Calculated maximum atomic spin moment and band gap of crystals that contain oxygen

The following table collects maximum atomic spin moment and band gap for 12 crystals that contain oxygen. These are calculated values, obtained with HSE06 using VASP 6.6.1. The crystal structures were relaxed beforehand with PBE, a different method from the one used for these values. The mean atomic mass follows from the formula alone, so it is not among the calculated results.

```
crystal                structure  max. spin moment of an atom (μB)  mean atomic mass (u)  band gap (eV)
CeTeO                       P3m1                              0.30                  94.6            0.0
SrRuO3          cubic perovskite                              1.38                  47.3            0.0
ZrRuPb2O6                   P4mm                              1.45                  70.3            0.0
Sr2TiRuO6                   I4/m                              1.49                  42.0            0.0
Ba2VMoO6                  P4/mmm                              1.63                  51.8            0.0
Zn2NiO3                    P-3m1                              1.71                  39.6            2.8
PrH3O3                    P6_3/m                              1.90                  27.4            4.6
Ba3SrMn4O12                P-3m1                              3.02                  45.6            2.2
MgFeS2O8                    C2/m                              3.72                  22.7            4.3
Li4Mn3FeAs4O16                Pm                              4.61                  28.7            2.5
DyAlO3                      R-3c                              4.92                  47.5            4.9
EuCO3                        R3m                              6.73                  42.4            2.7
```

If we compare the band gap with the maximum atomic spin moment, we see a general tendency for a larger band gap to come with a larger maximum atomic spin moment. The tendency is not without exceptions. Compare PrH3O3 with Li4Mn3FeAs4O16: the band gap of PrH3O3, 4.6 eV, is larger than the 2.5 eV of Li4Mn3FeAs4O16, and yet the maximum atomic spin moment of PrH3O3, 1.90 μB, is smaller than that of Li4Mn3FeAs4O16, 4.61 μB. The maximum atomic spin moment of EuCO3, 6.73 μB, is the largest in the table, while that of CeTeO, 0.30 μB, is the smallest.